**Crystals that contain fluorine, calculated band gaps**

Quantum ESPRESSO 7.5 calculations with r2SCAN provided the band gaps of the 11 crystals that contain fluorine in the table. Before these calculations, the structures had been relaxed with PBEsol. The column of mean atomic mass depends only on the formula of each crystal, not on the calculations.

| crystal | structure | mean atomic mass (u) | band gap (eV) |
|---|---|---|---|
| ScF3 | ReO3 type | 25.5 | 7.239 |
| BaLiF3 | cubic perovskite | 40.3 | 7.491 |
| Cu4NF | P-43m | 47.9 | 0.154 |
| PdF3 | R-3c | 40.9 | 0.000 |
| La2CF | R-3m | 77.2 | 0.000 |
| Au4PF | P-43m | 139.6 | 0.793 |
| MnF2 | rutile | 31.0 | 3.319 |
| RbAlF4 | P4/mbm | 31.4 | 8.093 |
| SrCdF4 | P4/mmm | 46.0 | 4.726 |
| Au4NF | P-43m | 136.8 | 0.000 |
| KF | rock salt | 29.0 | 6.912 |

The band gap tends to fall as the mean atomic mass rises across the table. Contrary to this tendency, the band gap of Au4PF (0.793 eV) is larger than that of PdF3 (0.000 eV), even though the mean atomic mass of Au4PF (139.6 u) is higher than that of PdF3 (40.9 u). Another exception concerns BaLiF3 and MnF2. The mean atomic mass of BaLiF3, 40.3 u, is higher than that of MnF2, 31.0 u, yet the band gap of BaLiF3, 7.491 eV, is larger than that of MnF2, 3.319 eV.